### Crystals with the antifluorite structure compared by mean nearest-neighbour distance and Fermi velocity

The table lists the mean nearest-neighbour distance and Fermi velocity of 7 crystals with the antifluorite structure, calculated with RPBE in SIESTA.

| crystal | mean nearest-neighbour distance (Å) | mean Fermi velocity (×10⁵ m/s) |
|---|---|---|
| Ga2Au | 2.729 | 11.27 |
| Ta2Co | 2.586 | 3.34 |
| Hf2Co | 2.695 | 3.56 |
| Ga2Pt | 2.633 | 9.48 |
| Co2Si | 2.304 | 2.79 |
| Al2Pt | 2.598 | 9.82 |
| V2Co | 2.423 | 2.26 |

No crystal in the table exceeds the mean nearest-neighbour distance of Ga2Au, which is 2.729 Å, and none falls below that of Co2Si, which is 2.304 Å. There is a general tendency for the mean nearest-neighbour distance to be larger where the Fermi velocity is higher. Al2Pt and Hf2Co run against this tendency. Although the Fermi velocity of Al2Pt is higher, 9.82 ×10⁵ m/s as against 3.56 ×10⁵ m/s, its mean nearest-neighbour distance (2.598 Å) is smaller than that of Hf2Co (2.695 Å).